## Crystals of space group I-42m that contain sulfur: formation energy and lattice parameter c

The table lists the formation energy and lattice parameter c of 6 crystals of space group I-42m that contain sulfur. All values were calculated with vdW-DF3-opt2 in Quantum ESPRESSO 7.5.

| crystal | formation energy (eV/atom) | c (Å) |
|---|---|---|
| Li2CdSnS4 | −0.97 | 11.1909 |
| HfBeAg2S4 | −0.85 | 11.4824 |
| GaCd2AgS4 | −0.65 | 11.0965 |
| BeAg2SnS4 | −0.50 | 12.1364 |
| BeAg2GeS4 | −0.48 | 12.2214 |
| BeAg2PbS4 | −0.40 | 11.7154 |

Of all crystals listed, BeAg2GeS4 has the largest lattice parameter c (12.2214 Å). GaCd2AgS4 has the smallest lattice parameter c (11.0965 Å). The lattice parameter c generally increases with the formation energy. This holds for most, though not necessarily all, of the crystals. The trend does not hold for GaCd2AgS4 and Li2CdSnS4. GaCd2AgS4 has a higher formation energy than Li2CdSnS4 (−0.65 eV/atom and −0.97 eV/atom). Its lattice parameter c of 11.0965 Å is still smaller than the 11.1909 Å of Li2CdSnS4. Consider BeAg2GeS4 12.2214 Å, BeAg2SnS4 12.1364 Å, BeAg2PbS4 11.7154 Å. Here one element is replaced by the next one down its group, and the lattice parameter c decreases every time.